For each of 15 films that contain scandium, the table shows the ionisation energy and minimum direct gap. These figures were computed with LDA, using SIESTA. Before these calculations, the structures had been relaxed with PBE.

| crystal | crystal structure | film | ionisation energy (eV) | minimum direct gap (eV) |
|---|---|---|---|---|
| Y2Sc3AlN6(010) | C2/m | 14.6 Å | 2.724 | 0.48 |
| YScN2(110) | P4/mmm | 4.7 Å | 2.947 | 0.28 |
| Sc3AlN4(11-20) | R-3m | 7.8 Å | 3.367 | 0.20 |
| Y2ScInN4(100) | I4/mmm | 4.8 Å | 3.412 | 0.45 |
| Sc4AlN5(110) | I4/mmm | 8.9 Å | 3.679 | 0.33 |
| Sc3InN4(11-20) | R-3m | 6.5 Å | 4.148 | 1.02 |
| Sc2InN3(110) | I4/mmm | 6.9 Å | 4.290 | 1.10 |
| ScInN2(001) | – | 9 Å, In at the surface | 4.335 | 0.50 |
| ScAlN2(11-20) | P3m1 | 8.3 Å | 4.409 | 2.29 |
| ScGaN2(11-20) | P3m1 | 6.7 Å | 4.581 | 2.02 |
| ScB2N3(110) | C2/m | 7.6 Å | 5.073 | 2.15 |
| Sc2AlN3(10-10) | P-3m1 | 5.4 Å | 5.119 | 1.74 |
| ScInO3(11-20) | R3c | 8.2 Å | 6.807 | 1.88 |
| Sc2Si2O7(110) | C2/m | 10.2 Å | 7.394 | 4.01 |
| ScAsO4(110) | I4_1/amd | 7.2 Å | 7.952 | 2.87 |

At one end of the ionisation energy column stands ScAsO4(110) with 7.952 eV. At the other end stands Y2Sc3AlN6(010) with 2.724 eV. Crystals with a larger minimum direct gap tend to have a higher ionisation energy as well. ScAlN2(11-20) and Sc2AlN3(10-10) go against this. Although ScAlN2(11-20) has the larger minimum direct gap of the two (2.29 eV and 1.74 eV), its ionisation energy of 4.409 eV is lower than the 5.119 eV of Sc2AlN3(10-10). Crystals that contain oxygen, 3 in all, average 7.384 eV in ionisation energy, against 4.007 eV for the rest.